## Computed volume per atom, Debye temperature, longitudinal speed of sound and Young's modulus of selected crystals of space group C2/c

The volume per atom, Debye temperature, longitudinal speed of sound and Young's modulus of 9 crystals of space group C2/c were obtained from MACE-MPA-0 calculations performed with MACE 0.3.16 and are collected in the table.

\begin{tabular}{lrrrr}
\hline
crystal & volume per atom (Å³) & elastic Debye temperature (K) & longitudinal speed of sound (km/s) & Young's modulus (GPa) \\
\hline
BaCuAgO2 & 18.3 & 202.39 & 3.41 & 42.63 \\
Fe2Pd & 13.4 & 293.32 & 4.68 & 106.75 \\
Na2Al3AgO6 & 10.3 & 601.43 & 7.28 & 178.48 \\
TaNbH2O6 & 13.2 & 288.01 & 4.26 & 52.29 \\
FeH2SeO5 & 11.7 & 344.11 & 4.51 & 49.43 \\
Sr2MgPd2 & 26.4 & 216.66 & 3.55 & 50.37 \\
LaBiO4 & 15.3 & 339.44 & 4.80 & 125.00 \\
PtAs2 & 20.6 & 286.72 & 4.42 & 134.75 \\
BaNaCuO2 & 17.9 & 229.07 & 3.75 & 41.09 \\
\hline
\end{tabular}

Among the crystals listed, the volume per atom is largest for Sr2MgPd2, at 26.4 Å³, and smallest for Na2Al3AgO6, at 10.3 Å³. The volume per atom and the Debye temperature are found to change in opposite directions in most cases. LaBiO4 goes against this: its volume per atom is larger than that of TaNbH2O6 (15.3 Å³ against 13.2 Å³), yet its Debye temperature is higher (339.44 K against 288.01 K). When the crystals are divided according to whether they contain oxygen, mean volumes per atom of 14.4 Å³ (for the 6 that do) and 20.1 Å³ (for the others) are found.